**Volume per atom and formation energy for crystals that contain oxygen**

Calculations with SevenNet-0 in SevenNet gave the volume per atom and formation energy shown here. The table contains 16 crystals that contain oxygen. The mean atomic mass was taken from the formula, not from the calculations.

| crystal | volume per atom (Å³) | formation energy (eV/atom) | mean atomic mass (u) |
|---|---|---|---|
| Cd2SnO4 (Imma) | 14.682 | -1.3616 | 58.22 |
| ScBi3O6 (P3m1) | 14.589 | -1.7038 | 76.79 |
| Ba2TiSnO6 (Amm2) | 14.163 | -2.6889 | 53.72 |
| HfNbPb2O6 (P4/mmm) | 14.150 | -2.2571 | 78.18 |
| HfTiSn2O6 (Pmm2) | 14.047 | -2.4396 | 55.98 |
| NbSbO4 (Cmmm) | 13.893 | -1.9222 | 46.44 |
| Sr2TiNbO6 (I4/m) | 12.905 | -2.9969 | 41.20 |
| CaTi2PbO6 (P4/mmm) | 12.124 | -2.7211 | 43.90 |
| LuScO3 (P3m1) | 12.027 | -3.5489 | 53.58 |
| NaLiNb2O6 (R32) | 11.833 | -2.4447 | 31.17 |
| ZrHf3O8 (Cmmm) | 11.009 | -3.4597 | 62.89 |
| Li2TaNbO6 (R-3) | 11.001 | -2.6102 | 38.37 |
| Hf3TiO8 (P-4m2) | 10.976 | -3.3613 | 59.28 |
| Li4Mg2SiGeO8 (Pm) | 10.864 | -2.4211 | 19.07 |
| ZrSiO4 (I4_1/a) | 10.141 | -3.0480 | 30.55 |
| Li8SiGeO8 (Amm2) | 9.653 | -2.1991 | 15.79 |

The volume per atom ranges from 9.653 Å³ for Li8SiGeO8 to 14.682 Å³ for Cd2SnO4. A larger volume per atom tends to go with a higher mean atomic mass. The rule does not hold for every pair. Sr2TiNbO6 and Hf3TiO8 form an exception. The volume per atom of Sr2TiNbO6 is 12.905 Å³, against 10.976 Å³ for Hf3TiO8. The mean atomic mass of Sr2TiNbO6 is 41.20 u, which is lower than the 59.28 u of Hf3TiO8. NbSbO4 is a further exception. Its volume per atom is larger than that of ZrHf3O8, at 13.893 Å³ against 11.009 Å³. Its mean atomic mass is nevertheless lower, at 46.44 u against 62.89 u. ZrHf3O8 and Li4Mg2SiGeO8 have nearly the same volume per atom, at 11.009 Å³ and 10.864 Å³. Their values of the mean atomic mass differ clearly, at 62.89 u and 19.07 u.